Crystals that contain nitrogen: effective electron mass, minimum direct gap and effective hole mass

Below you will find 8 crystals that contain nitrogen. Their effective electron mass, minimum direct gap and effective hole mass were computed with PBE+D3(BJ) in VASP. All structures used here were first relaxed with PBEsol.

| crystal | structure | electron mass (mₑ) | minimum direct gap (eV) | hole mass (mₑ) |
|---|---|---|---|---|
| CaLi4N2 | I4_1/amd | 0.309 | 1.61 | 3.3 |
| Ge2SiN4 | R3m | 0.372 | 2.03 | 0.7 |
| LiH2N | I-4 | 0.557 | 3.60 | 4.2 |
| CsCSN | Pnma | 0.896 | 4.25 | 4.3 |
| Al4N3F3 | C2 | 0.358 | 3.23 | 1.9 |
| Mg2SiSnN4 | I-4 | 0.261 | 2.47 | 1.1 |
| Al2GaInN4 | P-42m | 0.209 | 1.94 | 0.5 |
| BaLi4N2 | I4_1/amd | 0.296 | 1.09 | 2.0 |

Among these crystals, CsCSN has the largest effective electron mass (0.896 mₑ) and Al2GaInN4 the smallest (0.209 mₑ). On the whole, a larger minimum direct gap goes with a larger effective electron mass in this table. Expect some exceptions.

The tendency does not hold for Mg2SiSnN4 and CaLi4N2. The minimum direct gap of Mg2SiSnN4 is 2.47 eV and that of CaLi4N2 is 1.61 eV, but the effective electron mass of Mg2SiSnN4 (0.261 mₑ) is smaller than that of CaLi4N2 (0.309 mₑ). We see the same kind of exception with Al2GaInN4 and BaLi4N2. With 1.94 eV, Al2GaInN4 has a larger minimum direct gap than BaLi4N2 at 1.09 eV, but Al2GaInN4 has an effective electron mass of 0.209 mₑ, which is smaller than the 0.296 mₑ found for BaLi4N2.